Calculated here with PET-OMat-S in UPET: distance to the site's neighbours and change in volume per atom of 7 tin-doped crystals, one row per crystal.

```
crystal     crystal structure                      defect  mean distance to neighbours (Å)  change in volume (%)
AgP2                   P2_1/c  Sn-doped, cell of 24 atoms                             2.71                 3.235
TiSb2                  I4/mcm  Sn-doped, cell of 24 atoms                             2.96                 0.067
Na2LiGaAs2               Cmce  Sn-doped, cell of 24 atoms                             2.80                 2.879
ZrTiN2                     C2  Sn-doped, cell of 32 atoms                             2.20                 1.948
Cu2O                    Pn-3m  Sn-doped, cell of 24 atoms                             2.30                 4.890
V2O5                     C2/c  Sn-doped, cell of 42 atoms                             2.03                 2.111
FeCo2Ge               Heusler  Sn-doped, cell of 32 atoms                             2.58                 1.719
```

No clear relation between distance to the site's neighbours and change in volume per atom shows up in this table. Of all entries, Sn-doped Cu2O comes out with the largest change in volume per atom (4.890 %) and Sn-doped TiSb2 with the smallest change in volume per atom (0.067 %).